The table below lists the mean nearest-neighbour distance and surface energy of 9 films that contain rhodium, all calculated with PET-OMAD-S in UPET.

```
crystal       crystal structure    film  mean nearest-neighbour distance (Å)  surface energy (J/m²)
RhIr3(010)                 C2/m   5.4 Å                                2.551                  3.223
PtRh(11-20)                R-3m   9.5 Å                                2.629                  2.413
Pd2RhIr(010)               C2/m   5.4 Å                                2.554                  2.374
Rh3W(0001)             P6_3/mmc   4.4 Å                                2.501                  2.267
NbRh(101)                P4/mmm   6.8 Å                                2.716                  2.219
AlRh(110)             CsCl type  10.6 Å                                2.526                  1.904
Al4CuRh(100)               I422  12.0 Å                                2.496                  1.675
RhGe(001)                 P2_13   7.3 Å                                2.471                  1.249
RhPbBi(010)                Ima2  13.4 Å                                2.766                  0.489
```

If the crystals are sorted by surface energy, their mean nearest-neighbour distance shows no clear pattern. The highest surface energy in the table belongs to RhIr3(010) (3.223 J/m²), the lowest to RhPbBi(010) (0.489 J/m²).